### Elastic constant C12 and elastic constant C11 of crystals that contain cobalt

For 14 crystals that contain cobalt, the table gives the elastic constant C12 and elastic constant C11 as calculated with PET-OMAD-S in UPET.

```
crystal        structure  C12 (GPa)  C11 (GPa)
CoSb3               Im-3         34        194
ZrCoBi      half-Heusler         60        247
CoSe2               Pa-3         67        235
CaCo2Se4          spinel         68         99
Be5Co              F-43m         76        285
NbCoSb      half-Heusler        109        245
CoGe               P2_13        127        266
Co4CuPt3O8          R-3m        132        348
Co4Si3Ge              R3        139        360
Ga2CoRu          Heusler        152        289
CoSi2           fluorite        153        278
Ga2CoRu           P4/mmm        154        272
Ta2Co             I4/mcm        177        311
CoRuSi2           P4/mmm        195        361
```

In most cases, a crystal with a higher elastic constant C11 also has a higher elastic constant C12. The tendency does not hold for Co4CuPt3O8 and Ga2CoRu (P4/mmm): Co4CuPt3O8 has the higher elastic constant C11, 348 GPa against 272 GPa, but a lower elastic constant C12, 132 GPa against 154 GPa.